Computed longitudinal speed of sound and mean nearest-neighbour distance for crystals of three elements

Each of the 7 crystals of three elements in the table was calculated with PBEsol+SOC using the unnamed plane-wave code, and the columns give their longitudinal speed of sound and mean nearest-neighbour distance.

| crystal | structure | longitudinal speed of sound (km/s) | mean nearest-neighbour distance (Å) |
|---|---|---|---|
| CsMgBi | P4/nmm | 2.34 | 3.2817 |
| KMgBi | P4/nmm | 2.86 | 3.2078 |
| LiMgBi | half-Heusler | 3.07 | 2.8160 |
| InAuTe2 | I-42d | 3.14 | 2.7338 |
| GaAuTe2 | I-42d | 3.33 | 2.6652 |
| MgCuBi | half-Heusler | 3.62 | 2.7480 |
| LaClO | P4/nmm | 4.84 | 2.6139 |

The highest longitudinal speed of sound in the table belongs to LaClO (4.84 km/s), the lowest to CsMgBi (2.34 km/s). Crystals with a higher longitudinal speed of sound tend to have a smaller mean nearest-neighbour distance, although the trend is not without exceptions. MgCuBi and InAuTe2 show that the rule can fail. The longitudinal speed of sound is higher for MgCuBi (3.62 km/s) than for InAuTe2 (3.14 km/s), whereas the mean nearest-neighbour distance is larger for MgCuBi (2.7480 Å) than for InAuTe2 (2.7338 Å). The 4 crystals that contain magnesium have a mean longitudinal speed of sound of 2.97 km/s, compared with 3.77 km/s for the rest.